The 10 crystals that contain copper in the table were treated with MACE-MPA-0 in MACE, and their shear modulus, elastic constant C12 and elastic constant C33 are given as calculated.

```
crystal      structure  shear modulus (GPa)  C12 (GPa)  C33 (GPa)
InNiCu            I4mm                28.20        113        184
AlNiCuAg          P4mm                40.10         95        129
Ti2CuAg           P4mm                38.67        104        102
Ti2Cu3RuW2        I4mm                35.22        116        252
AlCdCuHgSe4        I-4                17.48         43         58
MnCuP            P-62m                41.24         34        122
Cu5Se2S3           R3m                19.02         61        120
CaCu2GeSe4         I-4                10.10         42         55
MgCu4S5            R3m                17.18         59        104
Sc3CuTe2S3       P-62m                 4.33         45         41
```

Crystals with a higher shear modulus tend to have a higher elastic constant C33 as well. MnCuP is an exception: its shear modulus is higher than that of Ti2Cu3RuW2 (41.24 GPa against 35.22 GPa), yet its elastic constant C33 is lower (122 GPa against 252 GPa).

Comparing Ti2CuAg with InNiCu gives a further deviation, since Ti2CuAg combines the higher shear modulus (38.67 GPa, against 28.20 GPa for InNiCu) with the lower elastic constant C33 (102 GPa, against 184 GPa). Splitting the table into the 3 crystals that contain sulfur and the rest gives a mean shear modulus of 13.51 GPa for the first group and 30.14 GPa for the second.